Calculations with EAM in LAMMPS yield the surface energy and mean nearest-neighbour distance of 11 films with (010) faces that contain tungsten, which the table collects.

| crystal | crystal structure | film | surface energy (J/m²) | mean nearest-neighbour distance (Å) |
|---|---|---|---|---|
| Ta2W3(010) | Fmmm | 6.8 Å | 2.3 | 2.7512 |
| TaW2(010) | Fmmm | 11.5 Å | 2.4 | 2.7439 |
| TaW(010) | Imma | 6.8 Å | 2.3 | 2.7541 |
| W4Mo(010) | Fmmm | 6.7 Å | 2.5 | 2.7183 |
| TaWMo3(010) | Cm | 4.5 Å | 2.2 | 2.6904 |
| WMo(010) | Imma | 4.4 Å | 2.4 | 2.6896 |
| TaAgW3(010) | Cm | 9.1 Å | 1.9 | 2.7229 |
| Ta2WMo3(010) | Amm2 | 6.9 Å | 2.2 | 2.7348 |
| WMo3(010) | Immm | 4.4 Å | 2.3 | 2.6875 |
| TiW(010) | Cmmm | 13.7 Å | 1.9 | 2.7625 |
| TaWMo(010) | Fmm2 | 6.9 Å | 2.3 | 2.7373 |

The surface energy does not follow the mean nearest-neighbour distance in any recognisable way within this table. The largest mean nearest-neighbour distance in the table belongs to TiW(010), the smallest mean nearest-neighbour distance to WMo3(010).